## Values of change in volume per atom and maximum gap near the Fermi level calculated for point defects in crystals that contain sulfur

Calculations with PBE, carried out in GPAW, provided the change in volume per atom and maximum gap near the Fermi level of the 9 point defects in crystals that contain sulfur given in the table.

<table>
<tr><th>crystal</th><th>crystal structure</th><th>defect</th><th>change in volume (%)</th><th>max. gap near the Fermi level (eV)</th></tr>
<tr><td>ZnS</td><td>P6_3mc</td><td>25% Cl, +2.4% biaxial strain in the (0001) plane</td><td>7.54</td><td>0.884</td></tr>
<tr><td>Al2Ga2Se3S3</td><td>P1</td><td>11.1% Cl</td><td>3.29</td><td>0.859</td></tr>
<tr><td>ScCuSO</td><td>Pmm2</td><td>25% Zn</td><td>0.90</td><td>0.352</td></tr>
<tr><td>LaYS3</td><td>P3m1</td><td>Ca-doped, cell of 30 atoms</td><td>0.79</td><td>2.216</td></tr>
<tr><td>Zr2Hf2Si4Se3S</td><td>I4mm</td><td>As-doped, cell of 48 atoms</td><td>0.18</td><td>0.204</td></tr>
<tr><td>ZnCd2S3</td><td>P3m1</td><td>16.7% P</td><td>-0.46</td><td>0.281</td></tr>
<tr><td>CdS</td><td>NiAs type</td><td>Zn-doped, cell of 36 atoms</td><td>-1.05</td><td>0.551</td></tr>
<tr><td>Pb2SeS</td><td>R-3m</td><td>P-doped, cell of 28 atoms</td><td>-1.79</td><td>0.328</td></tr>
<tr><td>Zn4Te3S</td><td>P-43m</td><td>25% Cu</td><td>-3.55</td><td>0.942</td></tr>
</table>

The change in volume per atom ranges from -3.55 % for Zn4Te3S with 25% Cu to 7.54 % for ZnS with 25% Cl. The maximum gap near the Fermi level does not follow the change in volume per atom in any clear way for these crystals.